# Calculated density, degree of spin polarisation near the Fermi level, volume per atom and bulk modulus of crystals of three elements

The density, degree of spin polarisation near the Fermi level, volume per atom and bulk modulus of the 6 crystals of three elements in the following table are calculated values, obtained with PBEsol as implemented in GPAW.

| crystal | structure | density (g/cm³) | degree of spin polarisation (%) | volume per atom (Å³) | bulk modulus (GPa) |
|---|---|---|---|---|---|
| Mn2AuIr | P4/mmm | 14.477 | 3.5 | 14.31 | 131.8 |
| Ti3VN4 | Pm-3m | 5.687 | 17.9 | 9.15 | 315.6 |
| Mn4Se3S | P-43m | 4.319 | 42.2 | 23.49 | 36.2 |
| AlCoCu | Pmmm | 5.817 | 61.9 | 14.22 | 142.7 |
| SrCrO2 | P4/mmm | 5.371 | 71.9 | 13.26 | 119.7 |
| KFeF3 | cubic perovskite | 3.680 | 100.0 | 13.71 | 80.7 |

Among the entries, KFeF3 has the highest degree of spin polarisation near the Fermi level at 100.0 %, while Mn2AuIr has the lowest, at 3.5 %. The density and the degree of spin polarisation near the Fermi level tend to move in opposite directions: where the density is higher, the degree of spin polarisation near the Fermi level is mostly lower. The tendency does not hold for every pair. AlCoCu has the higher density (5.817 g/cm³ against 5.687 g/cm³ for Ti3VN4), yet its degree of spin polarisation near the Fermi level of 61.9 % is higher than that of Ti3VN4, at 17.9 %.